For 9 crystals of space group Pnma I ran PBEsol calculations in Quantum ESPRESSO. The table shows the resulting heat capacity at 300 K and lattice parameter b.

\begin{tabular}{lrr}
\hline
crystal & isobaric heat capacity at 300 K (J/(K·mol of atoms)) & b (Å) \\
\hline
TlAgSe & 26 & 4.609 \\
BaCl2 & 25 & 4.686 \\
Ba2Si & 25 & 5.278 \\
Sr2Si & 24 & 5.087 \\
Ca2Si & 24 & 4.786 \\
PtSi & 23 & 3.606 \\
CaF2 & 23 & 3.561 \\
SrH2 & 14 & 3.809 \\
CaH2 & 13 & 3.529 \\
\hline
\end{tabular}

I get the highest heat capacity at 300 K for TlAgSe, 26 J/(K·mol of atoms), and the lowest heat capacity at 300 K for CaH2, 13 J/(K·mol of atoms). I see a tendency for a larger lattice parameter b to come with a higher heat capacity at 300 K, with a few entries that don't follow it. It doesn't hold for every pair. For Sr2Si I get a lattice parameter b of 5.087 Å and a heat capacity at 300 K of 24 J/(K·mol of atoms), for TlAgSe a lattice parameter b of 4.609 Å and a heat capacity at 300 K of 26 J/(K·mol of atoms), so Sr2Si has the larger lattice parameter b but its heat capacity at 300 K is lower. CaF2 and CaH2 are a good example that a similar lattice parameter b doesn't mean a similar heat capacity at 300 K. The lattice parameter b values are 3.561 Å and 3.529 Å, the heat capacity at 300 K values 23 J/(K·mol of atoms) and 13 J/(K·mol of atoms).